We calculated the density and mean nearest-neighbour distance of 11 elemental crystals with N12, using VASP 6.6.1, and collect the results in the table below.

```
crystal  structure  density (g/cm³)  mean nearest-neighbour distance (Å)
Au             fcc             18.8                                 2.91
Pt             fcc             21.4                                 2.78
Pt        P6_3/mmc             21.3                                 2.76
Pd             hcp             11.9                                 2.74
Pt            Cmcm             21.2                                 2.73
Pt             bcc             21.1                                 2.71
Rh             fcc             12.5                                 2.68
Ru             hcp             12.5                                 2.63
Ge        P6_3/mmc              5.3                                 2.45
Si         diamond              2.4                                 2.32
C          diamond              3.6                                 1.53
```

A higher density is, for most of the crystals, accompanied by a larger mean nearest-neighbour distance. For Pt (P6_3/mmc) and Au the trend is reversed: Pt (P6_3/mmc) has the higher density of the two (21.3 g/cm³ against 18.8 g/cm³), while its mean nearest-neighbour distance is smaller (2.76 Å against 2.91 Å). The mean nearest-neighbour distance ranges from 1.53 Å for C to 2.91 Å for Au.